The table below lists the band gaps of 13 crystals that contain gallium, calculated with LDA in GPAW 26.7.0. Structural relaxation was done beforehand, with PBE. The mean atomic mass is not a result of the calculations. It follows directly from the chemical formula.

| crystal | structure | mean atomic mass (u) | band gap (eV) |
|---|---|---|---|
| GaInBi2 | P3m1 | 151 | 0.00 |
| Ga2Pt3Sb2 | C2/m | 138 | 0.00 |
| GaAu | P3m1 | 133 | 0.00 |
| GaInSb2 | P3m1 | 107 | 0.00 |
| GaIn2As3 | P3m1 | 87 | 0.00 |
| GaInSbP | Pm | 84 | 0.00 |
| Al3Ga3As5N | Pmm2 | 57 | 0.41 |
| AlGa7SbP7 | Cm | 53 | 0.22 |
| GaInN2 | Pmc2_1 | 53 | 0.45 |
| Ga2Cd3SnO8 | Cm | 52 | 0.29 |
| Sc2GaInO6 | R32 | 37 | 2.95 |
| Al3Ga2InN6 | P3m1 | 35 | 1.26 |
| Al3Ga5N8 | Cm | 34 | 2.66 |

As the band gap becomes larger, the mean atomic mass mostly becomes lower, with some exceptions. The trend does not hold everywhere. Compare Al3Ga3As5N and AlGa7SbP7, with a band gap of 0.41 eV and 0.22 eV respectively. Although Al3Ga3As5N has the larger band gap, its mean atomic mass of 57 u is higher than the 53 u found for AlGa7SbP7.